**Density, formation energy and mean nearest-neighbour distance of crystals that contain aluminium**

Let me start with what is in the table: 15 crystals that contain aluminium and their density, formation energy and mean nearest-neighbour distance, each value from a MACE calculation with MACE-MPA-0.

```
crystal             density (g/cm³)  formation energy (eV/atom)  mean nearest-neighbour distance (Å)
Al3In2As2P3 (Cm)              3.855                     -0.4216                               2.4332
YSc2AlN4 (Pmm2)               4.593                     -1.5445                               2.1800
Al2CuAgTe4 (I-42m)            5.112                     -0.3541                               2.6446
Mn2Al (I4/mmm)                6.491                     -0.2645                               2.4151
LuAl5 (P6/mmm)                4.532                     -0.1123                               2.7803
Al3InSe6 (Cm)                 4.591                     -0.7084                               2.4605
TiTaAl9Mo (Fmm2)              5.179                     -0.3490                               2.6560
ScAlN2 (P4/nmm)               4.046                     -1.4911                               2.0058
TiNbAlC (P-6m2)               5.198                     -0.6644                               2.3224
SrLaAlO4 (I4mm)               5.845                     -3.3131                               2.0961
AlNiWMo (F-43m)              10.785                     -0.0086                               2.6340
NaAlSi2O6 (C2/c)              3.202                     -2.9036                               1.7319
Al3Cu4AgPt2 (Cm)              9.168                     -0.3531                               2.5095
Al2CuRu3 (P4/mmm)             8.697                     -0.2787                               2.5880
AlGaIn2S5O (Cm)               4.253                     -0.8325                               2.2896
```

Nothing in the table has a mean nearest-neighbour distance above that of LuAl5, 2.7803 Å, or below that of NaAlSi2O6, 1.7319 Å. On the whole, mean nearest-neighbour distance and formation energy go up together, in the sense that crystals whose mean nearest-neighbour distance is larger mostly have a higher formation energy. One exception is Al2CuAgTe4 against Mn2Al: Al2CuAgTe4 has the larger mean nearest-neighbour distance (2.6446 Å against 2.4151 Å), yet its formation energy is lower, -0.3541 eV/atom against -0.2645 eV/atom.